Computed lattice parameter b, maximum zone-centre phonon frequency without LO shift and mean nearest-neighbour distance of crystals of space group P2_1/c that contain oxygen

The table that follows gives calculated values of lattice parameter b, maximum zone-centre phonon frequency without LO shift and mean nearest-neighbour distance for 7 crystals of space group P2_1/c that contain oxygen. All calculations were run in the chgnet package with CHGNet 0.3.0.

| crystal | b (Å) | max. phonon at Γ, no LO shift (cm⁻¹) | mean nearest-neighbour distance (Å) |
|---|---|---|---|
| La2NiSnO6 | 5.814 | 574.6 | 2.156 |
| Ca2VSbO6 | 5.468 | 621.6 | 2.065 |
| TaNO | 5.061 | 690.0 | 2.033 |
| Ca2VInO6 | 5.426 | 664.1 | 2.027 |
| Ca2ScVO6 | 5.439 | 752.7 | 2.011 |
| Ca2VGaO6 | 5.365 | 796.2 | 1.994 |
| Na2Be2O3 | 5.274 | 828.5 | 1.810 |

Where the mean nearest-neighbour distance is larger, the maximum zone-centre phonon frequency without LO shift is usually lower. The tendency is not without exceptions. Thus TaNO has a larger mean nearest-neighbour distance than Ca2VInO6 (2.033 Å against 2.027 Å), yet its maximum zone-centre phonon frequency without LO shift is higher: 690.0 cm⁻¹ compared with 664.1 cm⁻¹.